We calculated the minimum optical phonon frequency and volume per atom of 10 crystals of space group P4/m with SevenNet-l3i5 as implemented in SevenNet, and the values are collected in the table.

```
crystal    min. optical phonon at Γ (cm⁻¹)  volume per atom (Å³)
Cs2GeSnI6                           -109.9                 46.11
Li2TaSbO6                           -191.4                 11.54
Li2NbVO6                            -424.4                 10.89
Sr2HfSnO6                             50.6                 13.87
Li2NbSbO6                           -188.1                 11.65
Tl12Br8NF                            -36.7                 35.11
Na2TaNbO6                           -124.0                 12.38
ReMoS6                              -133.2                 21.15
Li2NbBiO6                           -241.5                 12.62
Li2TaPO6                            -543.3                  9.71
```

Crystals with a higher minimum optical phonon frequency generally had a larger volume per atom, although the trend was not strict. An exception was Sr2HfSnO6, whose minimum optical phonon frequency of 50.6 cm⁻¹ exceeded the -109.9 cm⁻¹ of Cs2GeSnI6, while its volume per atom of 13.87 Å³ was smaller than the 46.11 Å³ of Cs2GeSnI6. Of the crystals in the table, Sr2HfSnO6 had the highest minimum optical phonon frequency (50.6 cm⁻¹) and Li2TaPO6 the lowest minimum optical phonon frequency (-543.3 cm⁻¹). Grouping the crystals showed that the 5 that contain lithium had an average minimum optical phonon frequency of -317.7 cm⁻¹, while the remaining ones had an average of -70.6 cm⁻¹.

The table reports imaginary phonon frequencies with a negative sign. A structure with any such frequency was taken to be unstable in that form.